# Crystals with the rock-salt structure that contain tellurium compared by density, mean nearest-neighbour distance and bulk modulus

None of the values below were measured. The density, mean nearest-neighbour distance and bulk modulus of these 7 crystals with the rock-salt structure that contain tellurium were calculated with LDA in GPAW 26.7.0. Of all the numbers in the table, only the mean atomic mass is fixed by the formula instead of calculated.

| crystal | mean atomic mass (u) | density (g/cm³) | mean nearest-neighbour distance (Å) | bulk modulus (GPa) |
|---|---|---|---|---|
| ZnTe | 96 | 7.36 | 2.7923 | 71.5 |
| GaTe | 99 | 6.91 | 2.8725 | 62.1 |
| GeTe | 100 | 6.66 | 2.9239 | 60.4 |
| InTe | 121 | 7.17 | 3.0390 | 54.3 |
| CeTe | 134 | 7.52 | 3.0914 | 62.9 |
| SnTe | 123 | 6.81 | 3.1079 | 51.2 |
| PbTe | 167 | 8.63 | 3.1820 | 49.2 |

Looking at bulk modulus alone, ZnTe leads with 71.5 GPa, and PbTe trails with 49.2 GPa. Where the mean nearest-neighbour distance is larger, the bulk modulus is mostly lower. CeTe and GeTe go against this tendency. CeTe has the larger mean nearest-neighbour distance (3.0914 Å against 2.9239 Å), yet its bulk modulus is higher than that of GeTe: 62.9 GPa compared with 60.4 GPa. In the series GeTe 60.4 GPa, SnTe 51.2 GPa, PbTe 49.2 GPa, only one element changes, moving down its group, and the bulk modulus drops every time.